The numbers below are calculated, not measured: lattice parameter a and density for 6 crystals of space group Ia-3 that contain oxygen, obtained with r2SCAN in VASP 6.6.1. Keep in mind that the mean atomic mass comes from the formula, not from the calculations.

| crystal | a (Å) | density (g/cm³) | mean atomic mass (u) |
|---|---|---|---|
| In2O3 | 10.18 | 6.993 | 55.53 |
| Ga2O3 | 9.29 | 6.220 | 37.49 |
| La2O3 | 11.37 | 5.896 | 65.16 |
| Y2O3 | 10.61 | 5.021 | 45.16 |
| Al2O3 | 8.88 | 3.869 | 20.39 |
| Sc2O3 | 9.87 | 3.816 | 27.58 |

Of all the entries, Sc2O3 has the lowest density (3.816 g/cm³), while In2O3 has the highest (6.993 g/cm³). On the whole, density and mean atomic mass rise together here. Where the density is higher, the mean atomic mass is usually higher as well. In2O3 and La2O3 go against the trend. The density is higher for In2O3 (6.993 g/cm³ versus 5.896 g/cm³), but the mean atomic mass of In2O3 (55.53 u) is lower than that of La2O3 (65.16 u). Compared with In2O3, the crystal La2O3 has heavier atoms but also more volume per atom, 18.35 Å³ against 13.18 Å³. Since density is mean atomic mass over volume per atom, the larger volume makes La2O3 the less dense one. The density climbs step by step along Sc2O3 3.816 g/cm³, Y2O3 5.021 g/cm³, La2O3 5.896 g/cm³, where only one element changes down a single group.